Here we look at 8 crystals that contain calcium. Their cohesive energies were calculated with RPA@HF in VASP 6.6.1 and are given in the table. The crystal structures had been relaxed with r2SCAN before these calculations. Note for the mean atomic mass: it comes from the formula alone, not from the calculations.

| crystal | mean atomic mass (u) | cohesive energy (eV/atom) |
|---|---|---|
| Ca2SiGeO6 (Fm-3m) | 27.69 | 5.284 |
| CaF2 (fluorite) | 26.02 | 5.243 |
| CaF2 (P6_3/mmc) | 26.02 | 5.021 |
| Ca2CdO3 (P-3m1) | 40.09 | 4.384 |
| CaSe (P6_3/mmc) | 59.52 | 4.153 |
| CaZnO2 (P-4m2) | 34.36 | 4.122 |
| CaSe (zinc blende) | 59.52 | 4.005 |
| CaBiAsO6 (P312) | 46.66 | 3.776 |

Crystals with a higher mean atomic mass mostly have a lower cohesive energy. Ca2SiGeO6 and CaF2 (P6_3/mmc) go against this. Although Ca2SiGeO6 has the higher mean atomic mass of the two, 27.69 u against 26.02 u, its cohesive energy is higher, 5.284 eV/atom against 5.021 eV/atom. Ca2SiGeO6 has the highest cohesive energy here, 5.284 eV/atom, while CaBiAsO6 has the lowest cohesive energy, 3.776 eV/atom.